The shear modulus, bulk modulus and formation energy of the 18 crystals that contain lithium in the following table are calculated values, obtained with PET-MAD-S 1.6 as implemented in UPET. Unlike the other columns, the mean atomic mass is derived from the formula rather than calculated.

| crystal | structure | shear modulus (GPa) | bulk modulus (GPa) | formation energy (eV/atom) | mean atomic mass (u) |
|---|---|---|---|---|---|
| Li2AuSn | F-43m | 30 | 62 | -0.55 | 82 |
| LiIn3Sb2Te2 | P-4m2 | 16 | 32 | -0.51 | 106 |
| Na8Li3InPb4 | P-6m2 | 7 | 19 | -0.22 | 72 |
| LiBr | rock salt | 19 | 28 | -1.84 | 43 |
| Na3LiGa4S8 | P-4 | 12 | 38 | -1.16 | 38 |
| LiY6In | P-6m2 | 19 | 38 | -0.09 | 82 |
| Li2GeSe3 | Cc | 13 | 30 | -0.91 | 54 |
| LiGaF4 | P-43m | 22 | 49 | -2.91 | 25 |
| Li2AsPSe4 | P1 | 15 | 21 | -0.61 | 54 |
| LiCuH2 | P4/mmm | 48 | 81 | -0.13 | 18 |
| LiTaAlP3 | Ama2 | 21 | 59 | -0.44 | 51 |
| BaNaLi4Si2 | Pmm2 | 18 | 27 | -0.21 | 31 |
| SrLi4Se2Cl2 | P4/mmm | 10 | 26 | -1.77 | 38 |
| LiYF4 | R-3m | 28 | 56 | -3.92 | 29 |
| BaLi4La | F-43m | 5 | 14 | 0.09 | 51 |
| Li2Ga4PtRh | R-3m | 26 | 99 | -0.63 | 74 |
| Ca2Li2SbAs | Pmm2 | 26 | 40 | -1.01 | 48 |
| Li4IN | R-3m | 23 | 37 | -0.78 | 28 |

The bulk modulus and the shear modulus tend to rise together: where the bulk modulus is higher, the shear modulus is mostly higher too. The tendency does not hold for every pair. Na3LiGa4S8 has the higher bulk modulus (38 GPa against 28 GPa for LiBr), yet its shear modulus of 12 GPa is lower than that of LiBr, at 19 GPa. The comparison of LiTaAlP3 with Ca2Li2SbAs yields an exception too, because the bulk modulus of LiTaAlP3 is higher (59 GPa against 40 GPa) and yet its shear modulus is lower, 21 GPa as opposed to 26 GPa for Ca2Li2SbAs. At one end of the range stands LiCuH2, whose shear modulus of 48 GPa is the highest in the table, and at the other end BaLi4La, with 5 GPa.